## Band gaps calculated for crystals of three elements

For 11 crystals of three elements we have calculated the band gaps with PBE, using PySCF, and the results are collected in the following table. The geometry of each crystal comes from an earlier relaxation with PBEsol, which is a different method from the one used here. The mean atomic mass needs no calculation of this kind, since the formula determines it.

| crystal | structure | mean atomic mass (u) | band gap (eV) |
|---|---|---|---|
| Al2GaN3 | P3m1 | 27.62 | 3.114 |
| GeSn2C5 | P3m1 | 46.26 | 0.000 |
| InBP2 | R3m | 46.89 | 0.000 |
| GaInN2 | P-4m2 | 53.14 | 0.333 |
| ZrSiSe | P4/nmm | 66.09 | 0.000 |
| TaNbC2 | P4/nmm | 74.47 | 0.000 |
| Cs2RbCl3 | P-3m1 | 76.27 | 5.253 |
| AlIn2As3 | C222_1 | 80.23 | 0.432 |
| LaAg3B2 | P6/mmm | 80.69 | 0.000 |
| NbFeSb | half-Heusler | 90.17 | 0.504 |
| ScPtSb | half-Heusler | 120.60 | 0.725 |

The mean atomic mass and the band gap do not appear to be related in any clear way for these crystals.